# Crystals of space group P-3m1 and their transverse speed of sound, elastic constant C33, elastic constant C13 and elastic constant C44

The following table gives calculated values for the transverse speed of sound, elastic constant C33, elastic constant C13 and elastic constant C44 of 9 crystals of space group P-3m1. All values come from r2SCAN calculations performed in VASP.

```
crystal   transverse speed of sound (km/s)  C33 (GPa)  C13 (GPa)  C44 (GPa)
MgCdTe2                              1.446         95       34.1       5.59
CdPb2Te3                             1.528         66       34.8      20.63
Sn3SeS2                              2.417         82       43.0      48.36
Hf2TeN2                              2.739        252       85.1      84.11
SrSi2Ge2                             2.790         81       29.9      47.86
Hf2SeN2                              2.944        287       95.4     100.26
Hf2SN2                               3.030        291      103.0     102.35
AlIn2N3                              4.041        450       95.9     115.72
ZrNbC2                               5.288        513      149.8     214.30
```

Of all the entries, ZrNbC2 shows the highest transverse speed of sound (5.288 km/s) and MgCdTe2 the lowest (1.446 km/s). A higher elastic constant C44 is usually accompanied by a higher transverse speed of sound in this table. Not every pair follows the trend. Sn3SeS2, whose elastic constant C44 is higher than that of SrSi2Ge2 (48.36 GPa versus 47.86 GPa), has a transverse speed of sound of 2.417 km/s, which is lower than the 2.790 km/s found for SrSi2Ge2. A mean transverse speed of sound of 1.904 km/s is found for the 3 entries that contain tellurium, against 3.418 km/s for the rest of the table. Along the series Hf2SN2 3.030 km/s, Hf2SeN2 2.944 km/s, Hf2TeN2 2.739 km/s, which differ only in one element from the same group, the transverse speed of sound becomes smaller at each step.